For this screening we calculated the density and formation energy of 16 crystals of two elements using SCAN as implemented in GPAW, and the results are collected in the table.

| crystal | structure | density (g/cm³) | formation energy (eV/atom) |
|---|---|---|---|
| MgAl | CsCl type | 2.20 | 0.0711 |
| AlP | zinc blende | 2.35 | −0.7624 |
| ScP | P6_3/mmc | 3.30 | −1.6608 |
| YB6 | Pm-3m | 3.76 | −0.4485 |
| TiC | rock salt | 4.92 | −1.0099 |
| Al3Ni2 | P-3m1 | 4.93 | −0.7142 |
| VB2 | P6/mmm | 5.18 | −0.7285 |
| GeTe | R3m | 6.31 | −0.0495 |
| GaSb | P4/mmm | 6.86 | 0.2077 |
| InN | wurtzite | 6.92 | −0.0755 |
| TaTe4 | P4/mcc | 7.79 | −0.2543 |
| HgTe | zinc blende | 8.01 | −0.1920 |
| AlRh | CsCl type | 8.24 | −1.3023 |
| InRh | CsCl type | 11.05 | −0.4958 |
| In2Pt | antifluorite | 11.08 | −0.6861 |
| WMo | CsCl type | 14.93 | −0.0085 |

The density does not follow the formation energy in any obvious way here. The highest formation energy belongs to GaSb and the lowest formation energy to ScP, with 0.2077 eV/atom and −1.6608 eV/atom respectively.